### Ionisation energy, electron affinity, surface energy and band gap for a set of films that contain bismuth

Calculations with r2SCAN, carried out in VASP 6.6.1, give the ionisation energy, electron affinity, surface energy and band gap of the 16 films that contain bismuth listed below.

```
crystal,crystal structure,film,ionisation energy (eV),electron affinity (eV),surface energy (J/m²),band gap (eV)
In3BiS6(010),P2_1/m,3.9 Å,6.3,4.089,0.29,2.3
SrBiIO2(100),Cmcm,11.7 Å,6.2,4.214,0.88,2.0
Mg3Bi2(11-20),P-3m1,4.7 Å,4.7,3.373,0.40,1.3
MgBi2O6(100),P4_2/mnm,7.3 Å,8.2,7.051,1.14,1.1
Ba2FeBiO6(110),Fm-3m,5.8 Å,5.5,4.376,0.66,1.1
Li9Bi2Sb(001),Immm,21.0 Å,4.1,3.035,0.57,1.0
Al2InBi2As(010),Cm,8.9 Å,4.7,3.705,0.44,1.0
Ca4Bi2O(100),I4/mmm,4.7 Å,3.3,2.481,0.75,0.9
La2BiN(100),P4/nmm,9.5 Å,3.0,2.309,0.83,0.7
LaBiTe2O(110),P4/nmm,8.5 Å,4.5,3.966,0.43,0.6
Na3Bi(0001),P6_3/mmc,19.2 Å,2.9,2.436,0.28,0.4
CaZnBiF(100),P4/nmm,4.2 Å,3.2,2.714,0.41,0.4
InBiTe2(11-20),R-3m,9.0 Å,4.2,3.877,0.28,0.4
CdSiBi2(110),I-42d,11.5 Å,4.4,4.143,0.38,0.3
Al2GaBi3(010),Imm2,20.2 Å,4.4,4.133,0.50,0.2
Cd2Ag3BiO6(010),C2/m,10.1 Å,5.2,4.979,0.63,0.2
```

A tendency can be seen for the ionisation energy to be higher in crystals whose electron affinity is larger. For CdSiBi2(110) and Mg3Bi2(11-20) the tendency does not hold. With 4.143 eV, the electron affinity of CdSiBi2(110) is larger than the 3.373 eV of Mg3Bi2(11-20), yet its ionisation energy, 4.4 eV, is lower than 4.7 eV. In the comparison of Al2GaBi3(010) with Al2InBi2As(010), the tendency is broken once more. Here Al2GaBi3(010) has the larger electron affinity of the two, at 4.133 eV against 3.705 eV, whereas its ionisation energy of 4.4 eV is lower than the 4.7 eV of Al2InBi2As(010). MgBi2O6(100) has the largest electron affinity in the table, 7.051 eV, and La2BiN(100) the smallest electron affinity, 2.309 eV. The 6 crystals that contain oxygen have a mean electron affinity of 4.511 eV, the others one of 3.381 eV.